# Table of crystals that contain aluminium with band gaps

For 6 crystals that contain aluminium I calculated the band gaps with HSE06, using VASP, and collected the results in the table below. Before these calculations, the structures had been relaxed with a different method, PBEsol. The mean atomic mass column needs no calculation at all, since the formula fixes it.

```
crystal      structure  band gap (eV)  mean atomic mass (u)
AlIn3Sb4         P-43m           0.93                107.31
Rb2Al2Sb2O7      P-3m1           4.62                 44.65
Sc2AlInN4       P4/mmm           2.00                 35.97
LaAlHg2        Heusler           0.00                141.77
AlIn5Sb6         P-4m2           0.71                110.97
Sc6AlInN8        P-42m           3.46                 32.72
```

The largest band gap in the table belongs to Rb2Al2Sb2O7 (4.62 eV). The smallest belongs to LaAlHg2 (0.00 eV). There is a general tendency for the mean atomic mass to be lower when the band gap is larger, but it is a tendency, not a strict rule. Compare Rb2Al2Sb2O7 with Sc2AlInN4. Although Rb2Al2Sb2O7 has the larger band gap, 4.62 eV against 2.00 eV, its mean atomic mass of 44.65 u is higher than that of Sc2AlInN4, 35.97 u.